Work function and density of states near the Fermi level across films that contain carbon

The table below lists 12 films that contain carbon with their work function and density of states near the Fermi level, all calculated with r2SCAN in VASP. The crystal structures used here had been relaxed beforehand with PBEsol.

```
crystal           crystal structure    film  work function (eV)  DOS within 0.2 eV of the Fermi level (states/eV per atom)
HfTiNb2C4(010)                 C2/m   6.3 Å                3.78                                                      0.458
ZrTiC2(11-20)                  R-3m   9.6 Å                3.43                                                      0.314
TiNbAlC(11-20)                P-3m1   6.1 Å                3.36                                                      0.619
YNi2B2C(100)                 I4/mmm   7.0 Å                4.10                                                      0.432
Nb2CN(11-20)                   P3m1   4.9 Å                3.77                                                      0.330
Zr2HfCN2(10-10)               P-3m1   8.4 Å                3.63                                                      0.338
Ti4CN(100)                    I-4m2   8.3 Å                3.47                                                      0.493
Ta2SeC(010)                    Imm2   4.8 Å                4.60                                                      0.670
Ti2CN(10-10)                   R-3m   5.2 Å                4.02                                                      0.577
ZrNb3C2N2(11-20)               P3m1   4.6 Å                3.73                                                      0.715
W6C5(110)                      C2/m  13.1 Å                4.23                                                      0.358
Si2GeC(11-20)                  P3m1   5.2 Å                4.75                                                      0.182
```

For this set of crystals, the work function and the density of states near the Fermi level vary without any clear link between them.